Runs in VASP with r2SCAN gave the distance to the site's neighbours, gap between filled and empty levels, substitution energy and change in volume per atom of the 11 point defects in crystals that contain strontium listed in the table.

```
crystal     crystal structure                      defect  mean distance to neighbours (Å)  gap between filled and empty levels (eV)  substitution energy (eV)  change in volume (%)
SrCaO2                   R-3m   P-doped, cell of 28 atoms                            2.760                                     0.525                      6.80                   5.3
Sr2ZrTiO6                I4/m  La-doped, cell of 30 atoms                            2.815                                     0.000                     -0.32                   0.3
SrSe                rock salt  Cl-doped, cell of 32 atoms                            3.199                                     0.000                      0.80                  -0.9
SrS2                   I4/mcm  Br-doped, cell of 24 atoms                            2.778                                     0.000                      0.41                   2.0
Sr3P4                    Fdd2  Si-doped, cell of 28 atoms                            2.266                                     0.366                      1.25                   1.0
SrHfSb2Te2               P4mm  Sn-doped, cell of 24 atoms                            3.058                                     0.000                      0.42                  -0.2
Sr2GeS4                P2_1/m  Pb-doped, cell of 28 atoms                            3.042                                     2.545                      3.76                   0.1
SrC2                   I4/mmm  Ba-doped, cell of 24 atoms                            3.017                                     2.000                      0.34                   2.7
SrAlSnH                  P3m1  Si-doped, cell of 36 atoms                            2.500                                     0.857                      0.21                  -1.6
SrCO3                    R-3c  Cd-doped, cell of 40 atoms                            2.351                                     4.712                      4.77                  -3.4
SrSiO3                    P-1   H-doped, cell of 30 atoms                            1.505                                     0.000                      7.32                   2.1
```

No clear relation between the change in volume per atom and the gap between filled and empty levels was seen in this table.

Neutral defects only. Energies are for atoms exchanged with the pure elements.